## Shear modulus, Debye temperature, minimum optical phonon frequency and volume per atom for crystals of three elements

For 8 crystals of three elements we ran SevenNet-0 calculations in SevenNet. The table shows the resulting shear modulus, Debye temperature, minimum optical phonon frequency and volume per atom.

```
crystal,shear modulus (GPa),elastic Debye temperature (K),min. optical phonon at Γ (cm⁻¹),volume per atom (Å³)
Hg2SeS (P3m1),10.47,130.85,21.94,28.95
Al5CuAg (P-6m2),21.20,288.40,21.95,15.96
NiSnSb2 (R3m),6.19,111.67,34.18,28.76
VCr2Sn (Heusler),7.31,134.23,45.57,14.10
CsTlF3 (cubic perovskite),15.75,193.71,47.03,22.07
NbSiC2 (Cm),33.13,377.44,55.43,11.63
MnFe2Co (P3m1),86.04,472.34,92.52,10.73
Fe2Co3Ni3 (P4mm),44.10,338.69,114.54,11.05
```

Fe2Co3Ni3 comes out on top in minimum optical phonon frequency, at 114.54 cm⁻¹, while Hg2SeS sits at the bottom with 21.94 cm⁻¹. If you compare pairs of crystals, the one with the larger volume per atom mostly has the lower minimum optical phonon frequency. Compare NiSnSb2 with Al5CuAg: NiSnSb2 has a larger volume per atom (28.76 Å³ versus 15.96 Å³), and still its minimum optical phonon frequency of 34.18 cm⁻¹ is higher than the 21.95 cm⁻¹ of Al5CuAg.